The minimum direct gaps shown in the table for 20 crystals of three elements are not measured but computed, using HSE06@PBE as implemented in GPAW 26.7.0. Before these calculations, the crystal structures had been relaxed with a different method, namely r2SCAN. The column for mean atomic mass stands apart from the rest, because it is determined by the formula rather than obtained from the calculations.

```
crystal	structure	mean atomic mass (u)	minimum direct gap (eV)
BaSnF6	R-3	46.25	7.8
CaHf2O5	Cmcm	59.63	6.5
ZrHf2O6	I4/mmm	60.47	5.5
Cs3NbO8	I-42m	51.64	5.3
BiOF	Fddd	81.33	4.4
ZrSnO4	C2	45.66	4.4
TaSbO5	I4mm	54.67	3.9
AlGa2N3	Imm2	34.74	3.8
Hg2IF	I4mm	136.77	3.5
YAuO2	P6_3/mmc	79.47	3.5
HfGe3O8	P2/m	43.70	3.4
K2PtCl4	P4/mmm	59.30	3.3
CsAu3Te2	P-3m1	163.17	3.0
Ga4SnSe7	Pc	79.20	2.6
SnCN2	R-3m	39.68	2.3
YAl5N6	P4/mmm	25.65	1.8
Sn2SeS3	R-3m	68.76	1.5
KSnP	P6_3mc	62.93	1.4
Ga7BAs8	Pm	68.64	1.1
Ga6SbAs5	P31m	76.23	0.8
```

The minimum direct gap ranges from 0.8 eV for Ga6SbAs5 up to 7.8 eV for BaSnF6, so these two crystals mark the smallest and the largest minimum direct gap in the table. In this table, the minimum direct gap and the mean atomic mass show no clear relation to each other. If we separate out the 3 crystals that contain fluorine, their mean minimum direct gap is 5.2 eV, while the others average 3.2 eV.